### Crystals of space group R-3m that contain selenium: minimum direct gap, density and lattice parameter a

Below are 8 crystals of space group R-3m that contain selenium. Their minimum direct gap, density and lattice parameter a were calculated using vdW-DF-cx as implemented in SIESTA.

```
crystal   minimum direct gap (eV)  density (g/cm³)   a (Å)
HfSe2                         1.4            7.438  3.7260
Pb2SeS                        0.4            7.810  4.2898
TlBiSe2                       0.2            7.908  4.2857
ScCuSe2                       1.6            4.445  3.9133
Bi2Te2Se                      0.2            7.587  4.3400
Pb2TeSe                       0.6            8.187  4.4654
NaBiSe2                       1.3            5.960  4.2089
LiBiSe2                       1.0            6.439  4.1234
```

Crystals with a larger lattice parameter a tend to have a smaller minimum direct gap. Not every pair fits. Pb2TeSe has a lattice parameter a of 4.4654 Å and TlBiSe2 one of 4.2857 Å, yet the minimum direct gap of Pb2TeSe (0.6 eV) is larger than that of TlBiSe2 (0.2 eV). At the top end, Pb2TeSe reaches a lattice parameter a of 4.4654 Å, and at the bottom end HfSe2 has 3.7260 Å.